## Table of maximum shift of a host atom and outward shift of the neighbours for point defects in crystals that contain vanadium

Below are the maximum shift of a host atom and outward shift of the neighbours for 13 point defects in crystals that contain vanadium. I computed every value with PBEsol in VASP.

| crystal | crystal structure | defect | max. shift of a host atom (Å) | mean outward shift of neighbours (Å) |
|---|---|---|---|---|
| BiVO4 | I4_1/a | O vacancy, cell of 23 atoms | 0.848 | 0.83 |
| HfV2 | cubic Laves | Hf-on-V antisite, cell of 24 atoms | 0.163 | 0.15 |
| Nb2VN3 | R32 | V vacancy, cell of 23 atoms | 0.137 | 0.14 |
| HfVO4 | Cmmm | O vacancy (next to 2 Hf and 1 V), cell of 23 atoms | 0.229 | 0.12 |
| VO2 | P4_2/mnm | V vacancy, cell of 23 atoms | 0.291 | 0.12 |
| VNiSi | half-Heusler | Ni-on-Si antisite, cell of 24 atoms | 0.092 | 0.09 |
| V2CoNiSi2 | P-4m2 | Co-on-Si antisite, cell of 24 atoms | 0.094 | 0.08 |
| Li3VCo2O6 | C2/m | O vacancy (next to 1 Co, 3 Li and 2 V), cell of 23 atoms | 0.136 | 0.04 |
| TaNbVN3 | P3m1 | Nb-on-V antisite, cell of 24 atoms | 0.044 | 0.04 |
| Li2VO2 | C2/m | Li-on-V antisite, cell of 30 atoms | 0.121 | 0.02 |
| TaV4Mo | F-43m | Mo vacancy, cell of 23 atoms | 0.095 | 0.02 |
| VMoN2 | P-3m1 | Mo vacancy, cell of 35 atoms | 0.112 | 0.01 |
| V3Co | Pm-3n | Co vacancy, cell of 31 atoms | 0.015 | 0.01 |

I see a tendency for the maximum shift of a host atom to be larger where the outward shift of the neighbours is larger. One exception is the Ni-on-Si antisite in VNiSi: its outward shift of the neighbours is larger than that of the Li-on-V antisite in Li2VO2 (0.09 Å against 0.02 Å), yet its maximum shift of a host atom is smaller (0.092 Å against 0.121 Å).